For 11 crystals that contain silicon, the elastic constant C11, minimum optical phonon frequency, elastic constant C33 and maximum zone-centre phonon frequency without LO shift were calculated with PBEsol using the unnamed code, and the results are given below.

```json
[
  {"crystal": "Pt6SiGe2", "structure": "P-6", "C11 (GPa)": 254.4, "min. optical phonon at Γ (cm⁻¹)": -30.10, "C33 (GPa)": 226.11, "max. phonon at Γ, no LO shift (cm⁻¹)": 363.1},
  {"crystal": "SrPt2Si", "structure": "P6_222", "C11 (GPa)": 175.5, "min. optical phonon at Γ (cm⁻¹)": 36.75, "C33 (GPa)": 140.87, "max. phonon at Γ, no LO shift (cm⁻¹)": 469.9},
  {"crystal": "SiGe11", "structure": "P3m1", "C11 (GPa)": 138.1, "min. optical phonon at Γ (cm⁻¹)": 38.95, "C33 (GPa)": 159.45, "max. phonon at Γ, no LO shift (cm⁻¹)": 380.3},
  {"crystal": "Si5PbC6", "structure": "P3m1", "C11 (GPa)": 389.3, "min. optical phonon at Γ (cm⁻¹)": 68.26, "C33 (GPa)": 476.17, "max. phonon at Γ, no LO shift (cm⁻¹)": 932.5},
  {"crystal": "TiTaSi2C4", "structure": "P3m1", "C11 (GPa)": 356.1, "min. optical phonon at Γ (cm⁻¹)": 71.32, "C33 (GPa)": 362.27, "max. phonon at Γ, no LO shift (cm⁻¹)": 821.7},
  {"crystal": "CdCu3SiSnO8", "structure": "R3m", "C11 (GPa)": 193.0, "min. optical phonon at Γ (cm⁻¹)": 72.02, "C33 (GPa)": 172.45, "max. phonon at Γ, no LO shift (cm⁻¹)": 961.6},
  {"crystal": "Ti2IrSi2", "structure": "P4/mbm", "C11 (GPa)": 393.1, "min. optical phonon at Γ (cm⁻¹)": 82.61, "C33 (GPa)": 272.17, "max. phonon at Γ, no LO shift (cm⁻¹)": 484.7},
  {"crystal": "Ru3Si2", "structure": "P-3m1", "C11 (GPa)": 348.3, "min. optical phonon at Γ (cm⁻¹)": 111.15, "C33 (GPa)": 337.44, "max. phonon at Γ, no LO shift (cm⁻¹)": 375.2},
  {"crystal": "VCo2Si2", "structure": "I4/mmm", "C11 (GPa)": 289.5, "min. optical phonon at Γ (cm⁻¹)": 133.12, "C33 (GPa)": 371.04, "max. phonon at Γ, no LO shift (cm⁻¹)": 590.1},
  {"crystal": "MoSi2", "structure": "P6_222", "C11 (GPa)": 435.8, "min. optical phonon at Γ (cm⁻¹)": 193.49, "C33 (GPa)": 442.55, "max. phonon at Γ, no LO shift (cm⁻¹)": 417.6},
  {"crystal": "Mg2SiSnN4", "structure": "I-4", "C11 (GPa)": 225.5, "min. optical phonon at Γ (cm⁻¹)": 225.77, "C33 (GPa)": 184.71, "max. phonon at Γ, no LO shift (cm⁻¹)": 768.1}
]
```

- The highest elastic constant C11 in the table is found for MoSi2 (435.8 GPa), the lowest for SiGe11 (138.1 GPa).
- For most crystals in the table, a higher elastic constant C11 is accompanied by a higher elastic constant C33.
- One deviation is found for Ti2IrSi2 and VCo2Si2. The elastic constant C11 is 393.1 GPa for Ti2IrSi2 and 289.5 GPa for VCo2Si2, while the elastic constant C33 is 272.17 GPa and 371.04 GPa, so the elastic constant C33 of Ti2IrSi2 is lower despite its higher elastic constant C11.
- Although the elastic constant C11 is almost equal for Si5PbC6 and Ti2IrSi2, at 389.3 GPa and 393.1 GPa, the elastic constant C33 differs markedly: 476.17 GPa for Si5PbC6 against 272.17 GPa for Ti2IrSi2.

A negative value in the frequency column is to be read as an imaginary frequency. It follows that the structure is not stable in this form.